Each row of the table is one of 20 films that contain antimony, and the columns give the electron affinity, mean nearest-neighbour distance and ionisation energy. These numbers were not measured but calculated, with PBE in the unnamed plane-wave code.

```
crystal,crystal structure,film,electron affinity (eV),mean nearest-neighbour distance (Å),ionisation energy (eV)
Al6SbAs3P2(010),Cm,12.1 Å,3.9,2.41,5.25
AlGaIn2Sb4(010),Cm,4.5 Å,3.8,2.70,4.88
Al3SbAs2(11-20),P3m1,10.3 Å,4.4,2.50,5.04
AlGa2SbP2(010),–,"12 Å, Sb at the surface",4.1,2.40,4.26
Ga2InSbAs2(11-20),P3m1,10.7 Å,4.1,2.54,4.77
InB3Sb2P2(11-20),R3m,9.3 Å,4.4,2.12,4.73
AlGaInBSb4(010),Cm,6.4 Å,4.8,2.50,4.78
GaInSbAs(11-20),R3m,4.4 Å,3.7,2.56,5.04
Ba3SbN(11-20),P6_3/mmc,15.2 Å,1.9,2.84,2.27
Li4CuAgSb2(11-20),R3m,11.5 Å,3.4,2.66,3.56
In4SbAs3(11-20),P3m1,4.4 Å,3.5,2.65,5.20
Ca2MgZn3Sb4(10-11),–,"14 Å, Mg at the surface",3.0,2.80,3.49
GaSb(110),–,"9 Å, Sb at the surface",3.9,2.65,4.30
Ga2BiSb(11-20),R3m,4.5 Å,3.8,2.68,4.59
Li2TaSbO6(11-20),R-3,10.4 Å,4.8,1.94,7.10
Al4SbAsP2(11-20),R3m,8.1 Å,4.2,2.41,5.17
Al2Ga2InSb5(11-20),R3m,6.7 Å,4.6,2.70,4.73
Al2Ga2Sb3As(11-20),R3m,10.8 Å,4.1,2.60,4.76
PbSbClO2(100),Cmcm,5.7 Å,4.3,2.26,6.23
Ga3SbAs2(11-20),P3m1,10.4 Å,4.1,2.51,4.74
```

Comparing any two crystals in the table, the one with the larger electron affinity will usually have the smaller mean nearest-neighbour distance. This is a general pattern rather than a rule without exceptions. Al2Ga2InSb5(11-20) does not follow this pattern. Its electron affinity of 4.6 eV is larger than the 3.9 eV of Al6SbAs3P2(010), yet its mean nearest-neighbour distance, 2.70 Å, is larger than that of Al6SbAs3P2(010) (2.41 Å).